# Formation energy and maximum atomic spin moment of crystals of four elements

I used Quantum ESPRESSO with PBEsol to calculate the formation energy and maximum atomic spin moment of 10 crystals of four elements, and the table lists the results. The mean atomic mass in the table is not a result of the calculations but follows from the chemical formula.

| crystal | mean atomic mass (u) | formation energy (eV/atom) | max. spin moment of an atom (μB) |
|---|---|---|---|
| Mn2Ni4AuSi (R-3m) | 71.21 | -0.2120 | 3.20 |
| KLiMn2O4 (Pmm2) | 27.49 | -1.7022 | 3.11 |
| Fe2Ni4PdPt (Pmm2) | 81.00 | -0.1030 | 3.04 |
| ScMnNi2P2 (Pmn2_1) | 46.54 | -0.9040 | 2.91 |
| FeCo3Ni3Pd2 (P31m) | 69.06 | 0.0428 | 2.80 |
| Sr3ZnFe2O6 (P4/mmm) | 44.66 | -2.0063 | 2.74 |
| Hf2Cr3CN4 (R-3m) | 58.10 | -0.8466 | 2.06 |
| FeCo2NiB2 (Cm) | 42.34 | -0.2867 | 1.91 |
| TaNb2VO8 (Pm) | 45.47 | -2.6273 | 1.41 |
| Na2NiGeO4 (P-3m1) | 30.16 | -0.9828 | 0.58 |

- FeCo3Ni3Pd2 has the highest formation energy in the table, at 0.0428 eV/atom, while TaNb2VO8 has the lowest, at -2.6273 eV/atom.
- The table shows a general trend of higher formation energies in crystals with higher mean atomic masses.
- TaNb2VO8 does not fit this tendency: its mean atomic mass is higher than that of Na2NiGeO4 (45.47 u against 30.16 u), yet its formation energy is lower (-2.6273 eV/atom against -0.9828 eV/atom).
- The 4 crystals that contain oxygen have a mean formation energy of -1.8296 eV/atom, and the others one of -0.3849 eV/atom.